# Values of elastic constant C13, mean nearest-neighbour distance, shear modulus and bulk modulus for crystals of space group P3m1 that contain nitrogen

The elastic constant C13, mean nearest-neighbour distance, shear modulus and bulk modulus shown here for 15 crystals of space group P3m1 that contain nitrogen come from SevenNet-l3i5 calculations run in SevenNet.

| crystal | C13 (GPa) | mean nearest-neighbour distance (Å) | shear modulus (GPa) | bulk modulus (GPa) |
|---|---|---|---|---|
| HfWCN | 258.20 | 2.20 | 104.97 | 313.3 |
| TaMoN | 238.25 | 2.14 | 70.77 | 271.9 |
| Ti2Nb3VN6 | 232.56 | 2.14 | 80.23 | 266.3 |
| NbMo3CN3 | 216.59 | 2.19 | 117.38 | 343.5 |
| HfTiVN3 | 195.86 | 2.13 | 87.23 | 251.2 |
| ZrHfSiN3 | 173.10 | 2.09 | 106.22 | 226.6 |
| TiMo3CN3 | 170.72 | 2.17 | 107.86 | 301.9 |
| CdSiN2 | 93.57 | 1.84 | 55.73 | 138.2 |
| GaAlN2 | 90.14 | 1.92 | 103.30 | 181.4 |
| CdGeN2 | 86.27 | 1.95 | 45.83 | 123.3 |
| InAlN2 | 82.93 | 1.97 | 69.21 | 147.7 |
| MgSiN2 | 76.84 | 1.79 | 66.87 | 160.1 |
| MgGeN2 | 70.54 | 1.89 | 64.61 | 136.5 |
| Al2Ga4As3N3 | 59.24 | 2.14 | 26.90 | 73.3 |
| MgSnN2 | 57.78 | 2.07 | 51.80 | 105.9 |

There is a general tendency here: the bulk modulus is mostly higher where the shear modulus is higher. ZrHfSiN3 doesn't follow this tendency: its shear modulus is higher than that of TaMoN (106.22 GPa against 70.77 GPa), yet its bulk modulus is lower (226.6 GPa against 271.9 GPa). The shear modulus hardly tells HfWCN and GaAlN2 apart (104.97 GPa against 103.30 GPa). The bulk modulus does, with 313.3 GPa against 181.4 GPa. NbMo3CN3 comes out on top for shear modulus with 117.38 GPa, while Al2Ga4As3N3 sits at the bottom with 26.90 GPa. The mean shear modulus is 110.07 GPa across the 3 crystals that contain carbon, compared with 69.06 GPa across the others.